This update covers 12 point defects in crystals that contain nitrogen, with the maximum shift of a host atom and outward shift of the neighbours of each calculated with PBE in VASP.

| crystal | crystal structure | defect | max. shift of a host atom (Å) | mean outward shift of neighbours (Å) |
|---|---|---|---|---|
| Ga2In2AsN3 | Pm | N vacancy (site 3 of 3), cell of 31 atoms | 0.5 | −0.041 |
| In4P3N | P-43m | P-on-In antisite, cell of 32 atoms | 0.3 | −0.045 |
| VMoN2 | P-3m1 | V vacancy, cell of 35 atoms | 0.1 | 0.053 |
| ZrTiN2 | P4/mmm | Ti vacancy, cell of 31 atoms | 0.1 | 0.125 |
| TaW2N3 | P-62c | W vacancy (site 1 of 2), cell of 35 atoms | 0.1 | 0.085 |
| Mg3ZnN | Pm-3m | N vacancy, cell of 39 atoms | 0.1 | 0.048 |
| Sc4AlIn2N7 | R3m | In-on-Sc antisite (site 2 of 4), cell of 42 atoms | 0.1 | 0.061 |
| ZnGeN2 | R3m | N vacancy (next to 3 Ge and 1 Zn), cell of 27 atoms | 0.1 | −0.020 |
| HfTi5C3N3 | Pm | N-on-C antisite (site 2 of 3), cell of 24 atoms | 0.0 | 0.010 |
| HfTi2CN2 | P3m1 | N-on-C antisite, cell of 24 atoms | 0.0 | 0.014 |
| AlGaAsN | P3m1 | Ga-on-Al antisite (4-fold site), cell of 32 atoms | 0.0 | 0.011 |
| Ta2NbN3 | P-6 | Nb-on-Ta antisite (3-fold site), cell of 36 atoms | 0.0 | 0.006 |

The outward shift of the neighbours is largest for the Ti vacancy in ZrTiN2 and smallest for the P-on-In antisite in In4P3N, with values of 0.125 Å and −0.045 Å. Across these crystals, the maximum shift of a host atom does not follow the outward shift of the neighbours in any obvious direction. For the 3 crystals that contain indium, the outward shift of the neighbours comes to −0.008 Å on average, against 0.037 Å for the remaining ones.